### Calculated shear modulus, lattice parameter b and lattice parameter c of crystals of space group I2_12_12_1

The table below gives the shear modulus, lattice parameter b and lattice parameter c of 10 crystals of space group I2_12_12_1. All values come from r2SCAN calculations carried out in VASP.

```
crystal,shear modulus (GPa),b (Å),c (Å)
SiSn,41.7,5.9915,11.9841
InAgTeSe,13.7,6.3951,12.3211
SiC,139.0,4.4758,8.9671
SiGe,63.0,5.5482,11.0946
MgGeAsP,32.5,5.8919,10.8672
MgSiAsP,35.4,5.8476,10.4385
AlGaBiAs,34.5,6.0225,11.9292
AlGaSbAs,38.8,5.9240,11.7886
AlGaAsP,51.0,5.5694,11.1121
CdSiAsP,38.5,5.8443,10.7086
```

Crystals with a larger lattice parameter b mostly have a lower shear modulus. Compare SiSn with MgSiAsP. The lattice parameter b of SiSn is larger (5.9915 Å against 5.8476 Å), while its shear modulus is higher (41.7 GPa against 35.4 GPa). The shear modulus spans a range from 13.7 GPa for InAgTeSe to 139.0 GPa for SiC.